Calculated mean nearest-neighbour distance and surface energy of films that contain hafnium

The table gives the mean nearest-neighbour distance and surface energy of 9 films that contain hafnium, all of which I computed at the MACE-MPA-0 level using MACE 0.3.16.

| crystal | crystal structure | film | mean nearest-neighbour distance (Å) | surface energy (J/m²) |
|---|---|---|---|---|
| HfSnO4(100) | C2/m | 5.3 Å | 2.0682 | 1.23 |
| HfGaNi2As(100) | I4mm | 3.8 Å | 2.3562 | 1.36 |
| Hf4BiAsP2(11-20) | P-6m2 | 9.3 Å | 2.5851 | 1.47 |
| HfMoSi(010) | Pnma | 3.5 Å | 2.5639 | 2.34 |
| HfSiO(100) | P4/nmm | 4.9 Å | 2.1826 | 1.27 |
| Zr2HfN3(010) | Immm | 4.5 Å | 2.1748 | 1.36 |
| HfVO4(100) | Cmmm | 9.8 Å | 1.9455 | 0.53 |
| ZrHfN2(110) | P4/mmm | 6.8 Å | 2.2433 | 1.43 |
| ZrHfO4(010) | Pmmn | 8.9 Å | 2.0778 | 1.34 |

A higher surface energy mostly goes along with a larger mean nearest-neighbour distance in this set. An exception is found for HfMoSi(010) and Hf4BiAsP2(11-20): the surface energy of HfMoSi(010) is higher (2.34 J/m² against 1.47 J/m²), yet its mean nearest-neighbour distance is smaller (2.5639 Å against 2.5851 Å). Averaged over the 4 crystals that contain oxygen, the surface energy is 1.09 J/m². The remaining crystals average 1.59 J/m². At the upper end of the surface energy values lies HfMoSi(010) with 2.34 J/m². At the lower end lies HfVO4(100) with 0.53 J/m².